## Density of states near the Fermi level and work function for films with (010) faces

I ran PBEsol calculations in GPAW 26.7.0 for 12 films with (010) faces, and the table gives the resulting density of states near the Fermi level and work function.

| crystal | crystal structure | film | DOS within 0.2 eV of the Fermi level (states/eV per atom) | work function (eV) |
|---|---|---|---|---|
| ZrTiV2S4(010) | – | 12 Å, Zr at the surface | 0.7 | 3.23 |
| Ti3MoN2(010) | Imm2 | 8.3 Å | 0.9 | 3.65 |
| Hf2TiNi3(010) | – | 15 Å, Ti at the surface | 0.9 | 4.10 |
| CoNiSi2(010) | – | 12 Å, Co at the surface | 0.5 | 4.27 |
| MoSiGe(010) | Fdd2 | 6.6 Å | 0.7 | 4.35 |
| Nb2Te3(010) | C2/m | 7.3 Å | 0.5 | 4.62 |
| VNi2(010) | Immm | 7.0 Å | 1.2 | 4.63 |
| Cu3Pt(010) | C2/m | 4.1 Å | 0.5 | 4.81 |
| Fe2SiGe(010) | Pmn2_1 | 11.0 Å | 0.7 | 4.82 |
| Fe3Te4Se2(010) | – | 9 Å, Se at the surface | 0.8 | 4.92 |
| Pt3Ge(010) | C2/m | 7.8 Å | 0.7 | 5.30 |
| Ag3O4(010) | P2_1/c | 13.8 Å | 0.6 | 6.12 |

ZrTiV2S4(010) shows the smallest work function (3.23 eV), and Ag3O4(010) the largest (6.12 eV). The work function does not follow the density of states near the Fermi level in any recognisable pattern here. Averaged over the 3 crystals that contain titanium, the work function is 3.66 eV. For the rest of the table the mean is 4.87 eV.